### Results for crystals of four elements: mean nearest-neighbour distance, elastic constant C44, Poisson's ratio and Young's modulus

Listed below are the mean nearest-neighbour distance, elastic constant C44, Poisson's ratio and Young's modulus of 11 crystals of four elements, as calculated with PET-OMat-S in UPET 0.3.1.

```
crystal             mean nearest-neighbour distance (Å)  C44 (GPa)  Poisson's ratio  Young's modulus (GPa)
Al2GaBN4 (I-4)                                     1.74        192             0.22                 356.73
NbAlCuRh (P4mm)                                    2.62        114             0.29                 206.49
NiCuSbAs (P3m1)                                    2.49         23             0.37                  78.72
CaMnSeS (R3m)                                      2.73         31             0.30                  74.56
Ti4AlCoN2 (P-6m2)                                  2.24         71             0.28                 220.62
AlGeAsSe (P4/mmm)                                  2.71         33             0.25                 106.11
In8Co2AgAu (P422)                                  2.84         11             0.39                  42.93
FeCoNi2Si8 (P4mm)                                  2.31         61             0.34                 134.73
LuYMgAl (F-43m)                                    3.15         60             0.24                  84.33
In2AgAuPd2 (P-6m2)                                 2.76          6             0.44                  37.55
ZrSi3Ge2N8 (R-3m)                                  1.92        156             0.20                 386.63
```

In most cases, the crystal with the higher elastic constant C44 also has the higher Young's modulus. An exception: Al2GaBN4 has an elastic constant C44 of 192 GPa and ZrSi3Ge2N8 one of 156 GPa, so the elastic constant C44 of Al2GaBN4 is higher. Even so, the Young's modulus of Al2GaBN4 (356.73 GPa) is lower than that of ZrSi3Ge2N8 (386.63 GPa).

Among the entries, 3 crystals contain nitrogen. Their elastic constant C44 averages 140 GPa, and that of the other crystals 42 GPa. Of all crystals here, In2AgAuPd2 comes out with the lowest elastic constant C44, 6 GPa. At the other end is Al2GaBN4, with 192 GPa.